## Maximum atomic spin moment and formation energy across crystals that contain oxygen

I ran PBE+U calculations in VASP 6.6.1 on 15 crystals that contain oxygen, and the table below collects their maximum atomic spin moment and formation energy.

| crystal | max. spin moment of an atom (μB) | formation energy (eV/atom) |
|---|---|---|
| VPbSbO5 (P-1) | 0.0 | −2.04 |
| LaV4Ag3O12 (C2/m) | 1.0 | −2.08 |
| Cs3V2O2F7 (C2/c) | 1.1 | −3.02 |
| NiSO3 (Pnma) | 1.8 | −1.47 |
| NiSO3F (P2_1/c) | 1.8 | −1.62 |
| BaSr2V2O6 (C2/m) | 1.8 | −2.81 |
| Co5RuO8 (Cm) | 2.7 | −1.35 |
| NbFeCuO4 (P4_322) | 3.7 | −2.04 |
| Sr2MnO3F (P4/nmm) | 3.8 | −3.00 |
| LiFe2IO6 (P-31m) | 4.2 | −1.31 |
| FeCo3Cu3O8 (R-3m) | 4.3 | −1.10 |
| FeNi2SbO6 (P2_1/c) | 4.3 | −1.53 |
| Ca2Mn2Bi6O13 (Pm) | 4.6 | −1.96 |
| Ba6Gd2Al4O15 (C2) | 6.8 | −3.42 |
| GdMnAgO4 (P4/nmm) | 6.8 | −2.14 |

Mean maximum atomic spin moment: 1.0 μB for the 4 crystals that contain vanadium, 4.1 μB for all others. I find no clear link between the formation energy and the maximum atomic spin moment for these crystals.